Net spin moments per atom in a set of crystals that contain oxygen

The net spin moments per atom shown below were not measured but calculated, with r2SCAN in VASP 6.6.1, for 7 crystals that contain oxygen. Before these calculations, the crystal structures had already been relaxed with a different method, PBE+U. The mean atomic mass is listed only for comparison, since it can be found from the formula without any calculation.

| crystal | structure | net moment per atom (μB) | mean atomic mass (u) |
|---|---|---|---|
| Ba2MnGe2O8 | P4bm | 0.23 | 46.37 |
| RbVI2O8 | P-1 | 0.00 | 43.18 |
| VZnAgO4 | P4_122 | 0.00 | 41.17 |
| FeAgMo2O8 | P2/c | 0.42 | 40.30 |
| V3Sn2O9 | Cc | 0.07 | 38.16 |
| ZnFe2O4 | spinel | 0.00 | 34.44 |
| Ca6Mn5O15 | R32 | 0.04 | 29.04 |

Sorting the table by net spin moment per atom leaves the values of mean atomic mass in no recognisable order, so the two appear unrelated in this set. The mean net spin moment per atom is 0.02 μB for the 3 crystals that contain vanadium and 0.17 μB for the crystals that remain.